The table holds calculated formation energy and minimum optical phonon frequency. It covers 13 crystals that contain indium. The calculations used MACE-MPA-0 in MACE.

```json
[
  {"crystal": "In2Ni3Bi2", "structure": "C2/m", "formation energy (eV/atom)": -0.0396, "min. optical phonon at Γ (cm⁻¹)": 53.5},
  {"crystal": "In3AgAu", "structure": "C2", "formation energy (eV/atom)": -0.0755, "min. optical phonon at Γ (cm⁻¹)": 33.4},
  {"crystal": "In2Ni3Sb", "structure": "P6/mmm", "formation energy (eV/atom)": -0.1679, "min. optical phonon at Γ (cm⁻¹)": 54.7},
  {"crystal": "YIn3N4", "structure": "Cmmm", "formation energy (eV/atom)": -0.2383, "min. optical phonon at Γ (cm⁻¹)": 92.7},
  {"crystal": "In4As3P", "structure": "Pmm2", "formation energy (eV/atom)": -0.2438, "min. optical phonon at Γ (cm⁻¹)": 50.7},
  {"crystal": "ThInIr", "structure": "P-62m", "formation energy (eV/atom)": -0.7605, "min. optical phonon at Γ (cm⁻¹)": 58.6},
  {"crystal": "NaInO", "structure": "P-42m", "formation energy (eV/atom)": -0.8433, "min. optical phonon at Γ (cm⁻¹)": -96.2},
  {"crystal": "Ti4AlInN2", "structure": "P-6m2", "formation energy (eV/atom)": -1.1550, "min. optical phonon at Γ (cm⁻¹)": 78.5},
  {"crystal": "Cs2InAuCl6", "structure": "Pmn2_1", "formation energy (eV/atom)": -1.3578, "min. optical phonon at Γ (cm⁻¹)": -66.2},
  {"crystal": "In2Cd2O5", "structure": "P6_3/mmc", "formation energy (eV/atom)": -1.4320, "min. optical phonon at Γ (cm⁻¹)": 20.7},
  {"crystal": "MgIn2GeO6", "structure": "P4/mmm", "formation energy (eV/atom)": -1.4436, "min. optical phonon at Γ (cm⁻¹)": -198.7},
  {"crystal": "TaInSn2O6", "structure": "P4/mmm", "formation energy (eV/atom)": -1.8331, "min. optical phonon at Γ (cm⁻¹)": -220.3},
  {"crystal": "AlInO3", "structure": "I4/mcm", "formation energy (eV/atom)": -2.2523, "min. optical phonon at Γ (cm⁻¹)": -274.3}
]
```

The formation energy is highest for In2Ni3Bi2, -0.0396 eV/atom, and lowest for AlInO3, -2.2523 eV/atom. As a rule, the formation energy is higher where the minimum optical phonon frequency is higher. The rule is not strict.

An exception: Ti4AlInN2 has a higher minimum optical phonon frequency than In3AgAu (78.5 cm⁻¹ against 33.4 cm⁻¹). Its formation energy is lower all the same (-1.1550 eV/atom against -0.0755 eV/atom). YIn3N4 and In2Ni3Bi2 form a further exception. With 92.7 cm⁻¹, YIn3N4 has a higher minimum optical phonon frequency than In2Ni3Bi2 with 53.5 cm⁻¹. But the formation energy of YIn3N4 is lower: -0.2383 eV/atom for YIn3N4, -0.0396 eV/atom for In2Ni3Bi2. Crystals that contain oxygen: 5 entries, mean formation energy -1.5609 eV/atom. All others: mean formation energy -0.5048 eV/atom.

Negative values in the table are imaginary frequencies. Where one appears, the structure is not stable as given.